# Table of volume per atom and effective electron mass for crystals that contain oxygen

We calculated the volume per atom and effective electron mass of 11 crystals that contain oxygen. The method was rVV10, and the program was the unnamed code. The results are in the table.

```
crystal           volume per atom (Å³)  electron mass (mₑ)
BaSnO2 (Cmc2_1)                 19.712                0.51
H4CN2O (P-42_1m)                 8.862                0.74
CrClO (Pmmn)                    16.035                1.38
TaBr3O (C2/m)                   24.918                1.79
Ga2Ge2O5 (P-3m1)                12.203                0.20
LaTaPb2O6 (Pmm2)                17.712                0.40
Cr3WO12 (Pm)                    12.184                1.82
Sn2O3 (C2/m)                    16.077                0.34
CO2 (Cmce)                      13.987                0.71
NaCNO (Cm)                      13.757                0.65
NbBr3O (C2/m)                   24.847                1.81
```

The largest volume per atom belonged to TaBr3O. It came to 24.918 Å³. The smallest belonged to H4CN2O, at 8.862 Å³. No clear pattern connected effective electron mass with volume per atom among these crystals. The 3 crystals that contain carbon had a mean volume per atom of 12.202 Å³. The others averaged 17.961 Å³. The effective electron mass was almost equal for Cr3WO12 (1.82 mₑ) and NbBr3O (1.81 mₑ). The volume per atom was not: 12.184 Å³ and 24.847 Å³.